This table collects 9 crystals of two elements together with their density of states near the Fermi level and Fermi velocity. The values come from calculations with PBEsol, run in FLEUR. The crystal structures themselves come from an earlier relaxation with r2SCAN, a separate method. Unlike the other columns, the mean atomic mass is not calculated from the crystal structure but from the formula alone.

| crystal | structure | mean atomic mass (u) | DOS within 0.2 eV of the Fermi level (states/eV per atom) | mean Fermi velocity (×10⁵ m/s) |
|---|---|---|---|---|
| AlPt | R-3m | 111.03 | 0.3 | 9.7 |
| CuSn | NiAs type | 91.13 | 0.3 | 11.2 |
| Cu2Ge | antifluorite | 66.57 | 0.4 | 10.4 |
| SrGa2 | P6/mmm | 75.69 | 0.4 | 5.7 |
| VMo3 | Fm-3m | 84.70 | 0.5 | 6.3 |
| InP | rock salt | 72.90 | 0.5 | 7.4 |
| NbPt | NiAs type | 143.99 | 1.0 | 3.4 |
| TaRu3 | Cu3Au type | 121.04 | 1.1 | 4.8 |
| PdPt3 | Cmmm | 172.91 | 1.9 | 3.2 |

The Fermi velocity and the density of states near the Fermi level tend to move in opposite directions: where the Fermi velocity is higher, the density of states near the Fermi level is mostly lower. InP and SrGa2 go against this. With 7.4 ×10⁵ m/s, InP has the higher Fermi velocity (for SrGa2 it is 5.7 ×10⁵ m/s), but the density of states near the Fermi level of InP, 0.5 states/eV per atom, is higher than that of SrGa2, 0.4 states/eV per atom. If you take only the 3 crystals that contain platinum, their density of states near the Fermi level averages 1.1 states/eV per atom, compared with 0.5 states/eV per atom for the rest.